## Point defects in crystals that contain bismuth and their calculated maximum gap near the Fermi level and substitution energy

The table lists the maximum gap near the Fermi level and substitution energy of 15 point defects in crystals that contain bismuth, calculated with PBE+D3(BJ) in VASP.

| crystal | crystal structure | defect | max. gap near the Fermi level (eV) | substitution energy (eV) |
|---|---|---|---|---|
| Bi2SO5 | Aem2 | Sn-doped, cell of 32 atoms | 1.42 | 0.699 |
| BiSbTe2S | R3m | Br-doped, cell of 35 atoms | 0.24 | 0.306 |
| MnBi2Te4 | R-3m | Pb-doped, cell of 28 atoms | 0.48 | -0.310 |
| Bi4Te3S3 | R3m | Se-doped, cell of 30 atoms | 0.31 | 0.185 |
| Sc2BiSbTe2Se4 | P1 | S-doped, cell of 30 atoms | 0.52 | -0.431 |
| BiSb3Te6 | Cm | Sc-doped, cell of 30 atoms | 0.39 | -2.589 |
| MnBi2Te2Se2 | Cm | S-doped, cell of 28 atoms | 0.63 | -0.091 |
| BiSbTe2Se | Cm | Mg-doped, cell of 30 atoms | 0.24 | -0.915 |
| BiSBr | Pnma | Se-doped, cell of 24 atoms | 1.85 | 0.249 |
| Bi2Sb2Se3S3 | R3m | As-doped, cell of 30 atoms | 0.44 | 1.336 |
| BiSbSe2Br2 | P2_1/m | S-doped, cell of 24 atoms | 1.28 | -0.186 |
| Bi2TeSe2 | R-3m | Sb-doped, cell of 35 atoms | 0.62 | 1.256 |
| CuBiSCl2 | Cmcm | Se-doped, cell of 30 atoms | 0.69 | 0.306 |
| BiSbTe3 | R3m | Zn-doped, cell of 35 atoms | 0.42 | 0.299 |
| BiSb3Te4S2 | R3m | Se-doped, cell of 30 atoms | 0.38 | 0.079 |

For the 10 crystals that contain tellurium, the maximum gap near the Fermi level averages 0.42 eV. The remaining crystals average 1.14 eV. For these crystals, substitution energy and maximum gap near the Fermi level vary largely independently of one another. Each defect is taken to be neutral, and the reference for exchanged atoms is the pure elements.